## Computed surface energy and mean nearest-neighbour distance for a set of films with (100) faces

This table contains 12 films with (100) faces. Their surface energy and mean nearest-neighbour distance were not taken from experiment but calculated with PBEsol in GPAW.

| crystal | crystal structure | film | surface energy (J/m²) | mean nearest-neighbour distance (Å) |
|---|---|---|---|---|
| InBi(100) | P4/nmm | 7.3 Å | 0.5 | 3.184 |
| In(100) | I4/mmm | 3.8 Å | 0.6 | 3.103 |
| Ba3Ge2(100) | P4_32_12 | 6.2 Å | 0.5 | 3.024 |
| AlPb(100) | C2/m | 15.8 Å | 0.5 | 2.967 |
| CuAuBi(100) | P4/nmm | 4.2 Å | 0.8 | 2.658 |
| TaNbSe8(100) | P422 | 11.8 Å | 0.2 | 2.583 |
| Cu2Pt(100) | I4/mmm | 5.5 Å | 2.0 | 2.503 |
| NiPdGe2(100) | Pmn2_1 | 3.5 Å | 1.3 | 2.441 |
| BaCu2S2(100) | I4/mmm | 3.9 Å | 0.6 | 2.351 |
| NiSi(100) | Pnma | 5.1 Å | 2.4 | 2.267 |
| FeS2(100) | Pnnm | 4.4 Å | 2.2 | 2.139 |
| Si2GeC(100) | Pmn2_1 | 8.5 Å | 1.2 | 1.997 |

The mean nearest-neighbour distance ranges from 1.997 Å for Si2GeC(100) to 3.184 Å for InBi(100). For most crystals in the table, a larger mean nearest-neighbour distance is accompanied by a lower surface energy. One deviation is found for In(100) and TaNbSe8(100). The mean nearest-neighbour distance is 3.103 Å for In(100) and 2.583 Å for TaNbSe8(100), while the surface energy is 0.6 J/m² and 0.2 J/m², so the surface energy of In(100) is higher despite its larger mean nearest-neighbour distance.